### Band gaps of crystals that contain aluminium

The band gaps of 13 crystals that contain aluminium in this table come from r2SCAN calculations in VASP. Atomic positions and cells were first relaxed with PBEsol. The mean atomic mass follows directly from the composition and was not calculated.

| crystal | structure | mean atomic mass (u) | band gap (eV) |
|---|---|---|---|
| Al2CuAg | P3m1 | 56.34 | 0.0 |
| Al3InCd2O8 | Cm | 39.18 | 1.7 |
| LaAl3O6 | P3m1 | 31.59 | 2.9 |
| Al5Rh2Ru3 | P4/mmm | 64.39 | 0.0 |
| AlInSe3 | R32 | 75.74 | 0.8 |
| Mg3AlGaO6 | R3m | 24.15 | 3.7 |
| NbAl2CoNi2 | Amm2 | 53.86 | 0.0 |
| LaAl2Ag | P4/nmm | 75.19 | 0.0 |
| Al4Ga2Sb3As3 | Cm | 69.79 | 0.8 |
| Y2ScAl2GaN6 | C2 | 35.87 | 1.5 |
| Al2AsP | Cm | 39.96 | 1.8 |
| YAlIn2N4 | R3m | 50.19 | 1.9 |
| Al2Ni7Pb2 | P-6m2 | 79.93 | 0.0 |

Crystals with a higher mean atomic mass mostly have a smaller band gap. AlInSe3 does not fit this trend. Its mean atomic mass is higher than that of Al2CuAg (75.74 u against 56.34 u), yet its band gap is larger (0.8 eV against 0.0 eV).